# Crystals that contain zirconium: Young's modulus, mean nearest-neighbour distance and Debye temperature

The table lists Young's modulus, mean nearest-neighbour distance and Debye temperature for 10 crystals that contain zirconium, calculated with PET-OMat-S in UPET.

| crystal | Young's modulus (GPa) | mean nearest-neighbour distance (Å) | elastic Debye temperature (K) |
|---|---|---|---|
| Zr3HfCu2 (P2/m) | 115.6 | 2.83 | 285 |
| ZrNbZn2 (Amm2) | 101.7 | 2.66 | 290 |
| ZrNbNi2 (Pm) | 127.0 | 2.60 | 324 |
| ZrSi5Ge4C2 (Cm) | 100.8 | 2.14 | 387 |
| ZrTaAlC (P6_3mc) | 244.9 | 2.39 | 460 |
| Zr2WSi2 (P4/mbm) | 279.6 | 2.57 | 478 |
| ZrHf3N4 (Cmmm) | 342.4 | 2.26 | 487 |
| ZrHf3Nb2N6 (P3m1) | 321.5 | 2.24 | 501 |
| Zr3Hf2CN4 (I4mm) | 359.6 | 2.27 | 558 |
| ZrHfAlN3 (P3m1) | 355.1 | 2.16 | 605 |

- Debye temperature and Young's modulus tend to rise together.
- Compared with Zr3HfCu2, ZrSi5Ge4C2 has the higher Debye temperature (387 K against 285 K), yet its Young's modulus of 100.8 GPa is lower than the 115.6 GPa of Zr3HfCu2.
- The Young's modulus is highest for Zr3Hf2CN4 (359.6 GPa) and lowest for ZrSi5Ge4C2 (100.8 GPa).
- The mean Young's modulus is 344.6 GPa among the 4 crystals that contain nitrogen and 161.6 GPa among the others.